**Maximum gap near the Fermi level and maximum atomic spin moment for point defects in crystals that contain tellurium**

The table lists maximum gap near the Fermi level and maximum atomic spin moment for 14 point defects in crystals that contain tellurium, calculated with HSE06 in VASP. Structures were relaxed beforehand with r2SCAN.

| crystal | crystal structure | defect | max. gap near the Fermi level (eV) | max. spin moment of an atom (μB) |
|---|---|---|---|---|
| Mg5Te3Se2 | R-3m | Mn-doped, cell of 30 atoms | 1.1 | 4.49 |
| MnBi2Te4 | – | 12.5% Sn, sheet | 0.7 | 4.49 |
| MgZn6Te2Se5 | R3m | Fe-doped, cell of 42 atoms | 1.1 | 3.48 |
| GaFe2AgTe4 | I-42m | Cu-doped, cell of 32 atoms | 1.4 | 3.48 |
| CrGeTe3 | – | Te-on-Cr antisite, sheet, cell of 30 atoms | 0.9 | 3.39 |
| HgTe | P3_221 | V-doped, cell of 24 atoms | 1.1 | 2.65 |
| MgTe | wurtzite | Mg vacancy, cell of 35 atoms | 2.6 | 0.30 |
| CdCu2SiTe4 | I-42m | Br-doped, cell of 32 atoms | 0.8 | 0.22 |
| PtTe2 | – | 4.17% P, sheet | 0.6 | 0.20 |
| WTeSe | – | P-doped, sheet, cell of 36 atoms | 0.9 | 0.20 |
| CdTe | zinc blende | Cd vacancy, cell of 31 atoms | 1.2 | 0.16 |
| BiSb3Te2Se4 | – | Bi-on-Se antisite (site 2 of 4), sheet, cell of 20 atoms | 0.7 | 0.16 |
| Ga2Ag2TeS3 | C2 | Pb-doped, cell of 32 atoms | 0.9 | 0.15 |
| MoTe2 | – | 7.14% As, sheet | 1.1 | 0.14 |

No clear link between maximum gap near the Fermi level and maximum atomic spin moment appears here.